# On the mean nearest-neighbour distance, effective hole mass, effective electron mass and ionisation energy of sheets that contain sulfur

The following table contains the mean nearest-neighbour distance, effective hole mass, effective electron mass and ionisation energy of 14 sheets that contain sulfur. These values were obtained by calculation with PBE, run in VASP.

```
crystal      mean nearest-neighbour distance (Å)  hole mass (mₑ)  electron mass (mₑ)  ionisation energy (eV)
PtSnS4                                     2.437           0.490                0.53                   6.114
Zr2SeS3                                    2.595           0.235                0.39                   6.160
Bi3Sb3Se5S4                                2.756           1.413                0.14                   5.693
Bi3Sb3Se8S                                 2.838           0.998                0.12                   5.627
Ge6Pb2Se5S3                                2.549           0.305                0.33                   4.784
ZrTiSnS6                                   2.487           0.271                0.52                   6.443
Zr2PtSe2S4                                 2.486           0.459                0.66                   6.043
ZrHf2TiS8                                  2.507           0.233                0.55                   6.265
WMoTe2S2                                   2.543           4.384                0.62                   4.944
ReMoS4                                     2.397           1.089                1.25                   4.686
LaBiSeSO                                   2.556           0.112                0.13                   5.229
Pb2SeS                                     2.762           0.158                0.15                   4.493
ZrHfTiSnS8                                 2.505           0.353                0.42                   6.403
WMoSe2S2                                   2.458           0.512                0.43                   5.451
```

On the whole, where the mean nearest-neighbour distance was larger, the effective electron mass was smaller. One exception was WMoTe2S2, whose mean nearest-neighbour distance of 2.543 Å was larger than the 2.458 Å of WMoSe2S2, while its effective electron mass, 0.62 mₑ, was larger than that of WMoSe2S2, 0.43 mₑ. A mean effective electron mass of 0.77 mₑ was found for the 3 crystals that contain molybdenum, against 0.36 mₑ for the rest.